### Crystals that contain nitrogen, with calculated longitudinal speed of sound and electronic permittivity

The longitudinal speed of sound and electronic permittivity listed here for 8 crystals that contain nitrogen are calculated values. We obtained them with PBEsol in the unnamed code.

| crystal | structure | longitudinal speed of sound (km/s) | electronic relative permittivity |
|---|---|---|---|
| Sc6AsN5 | P31m | 6.64 | 7.95 |
| Mg2AsN3 | Cmc2_1 | 7.75 | 4.81 |
| AlGa2N3 | Cmc2_1 | 8.08 | 5.38 |
| Ta2Zn3CdN6 | C2 | 4.35 | 8.94 |
| Ti2N2O | Cmc2_1 | 7.01 | 6.01 |
| Al3GaIn2N6 | P1 | 7.49 | 5.76 |
| BN | wurtzite | 16.06 | 4.64 |
| Al2InN3 | Cmc2_1 | 7.75 | 5.53 |

The electronic permittivity and the longitudinal speed of sound mostly move in opposite directions: a higher electronic permittivity usually comes with a lower longitudinal speed of sound. Compare AlGa2N3 with Mg2AsN3. Although AlGa2N3 has the higher electronic permittivity (5.38, against 4.81), its longitudinal speed of sound of 8.08 km/s is higher than the 7.75 km/s of Mg2AsN3. Of the crystals listed, BN has the highest longitudinal speed of sound (16.06 km/s) and Ta2Zn3CdN6 the lowest (4.35 km/s).